### Computed minimum direct gap and ionisation energy for films with (100) faces

The table lists the minimum direct gap and ionisation energy of 7 films with (100) faces, calculated with PBE in Quantum ESPRESSO 7.5. Before the calculations, each crystal structure was relaxed with LDA.

| crystal | crystal structure | film | minimum direct gap (eV) | ionisation energy (eV) |
|---|---|---|---|---|
| HfO2(100) | P4_2/nmc | 5.3 Å | 2.5 | 4.41 |
| ZrO2(100) | P4_2/nmc | 5.3 Å | 2.5 | 4.51 |
| Sc2GeTe2Se2(100) | Imm2 | 5.6 Å | 1.1 | 4.54 |
| ZnGeN2(100) | Pna2_1 | 13.5 Å | 1.1 | 5.37 |
| B3PN2(100) | Imm2 | 8.3 Å | 1.9 | 5.93 |
| TiSnO4(100) | I-4m2 | 7.6 Å | 3.3 | 7.04 |
| HfGeO4(100) | Cmmm | 12.9 Å | 1.4 | 7.87 |

The data give no clear link between the minimum direct gap and the ionisation energy. The mean minimum direct gap is 1.2 eV among the 3 crystals that contain germanium and 2.5 eV among the others.